The table lists band gap and effective electron mass for 8 crystals that contain tin, calculated with revPBE in GPAW. Structural relaxation preceded these calculations and was done with PBEsol. Mean atomic masses follow from the chemical formulas and are not results of the calculations.

\begin{tabular}{lrrrr}
\hline
crystal & structure & band gap (eV) & mean atomic mass (u) & electron mass (mₑ) \\
\hline
Si5Sn3 & P-43m & 0.6 & 62.1 & 0.176 \\
SiSn3O8 & R-3 & 1.4 & 42.7 & 0.183 \\
SiGe3Sn2N8 & Pm & 1.5 & 42.5 & 0.236 \\
Ba4ZrTiSn2O12 & I4/mmm & 2.3 & 55.9 & 0.314 \\
TiSnPb2O6 & I4mm & 2.5 & 67.7 & 0.331 \\
Ca2ZrSnO6 & Pmm2 & 2.6 & 38.6 & 0.409 \\
Si4GeSnN8 & Pm & 2.8 & 29.7 & 0.451 \\
BaZrHfSnO6 & Fmm2 & 3.1 & 62.2 & 0.817 \\
\hline
\end{tabular}

Of the crystals listed, BaZrHfSnO6 has the largest effective electron mass (0.817 mₑ) and Si5Sn3 the smallest effective electron mass (0.176 mₑ). Ordered by effective electron mass, the crystals fall in exactly the same sequence as ordered by band gap, without exception. The 3 crystals that contain zirconium have a mean effective electron mass of 0.513 mₑ, the others one of 0.275 mₑ.